SevenNet calculations at the SevenNet-l3i5 level supplied the bulk modulus, shear modulus and elastic constant C13 of the 8 crystals of four elements collected here. No calculation is behind the mean atomic mass. The formula of each crystal determines it.

```
crystal             mean atomic mass (u)  bulk modulus (GPa)  shear modulus (GPa)  C13 (GPa)
Y2ScAl2N5 (R3m)                     34.7              141.30                42.01         94
LaFe2RuO6 (R3)                      44.8              136.49                41.11        104
TaNbO4F2 (P4/mmm)                   47.0              170.61                81.71         29
HfAl2PbO6 (P-3m1)                   53.6              146.81                53.14        127
Ba3Zr2HfO9 (P-3m1)                  61.1              151.61                91.45         97
Ta3VCN3 (P3m1)                      81.0              326.77               144.44        172
MnFeW4B4 (P4/m)                     88.9              314.42               105.87        286
GaInSbAs (P3m1)                     95.3               42.14                19.42         28
```

Sorting the table by shear modulus reveals a broad trend: crystals with a higher shear modulus mostly have a higher elastic constant C13 too. The rule does not hold for every pair. TaNbO4F2 has a higher shear modulus than LaFe2RuO6 (81.71 GPa against 41.11 GPa), yet a lower elastic constant C13 (29 GPa against 104 GPa).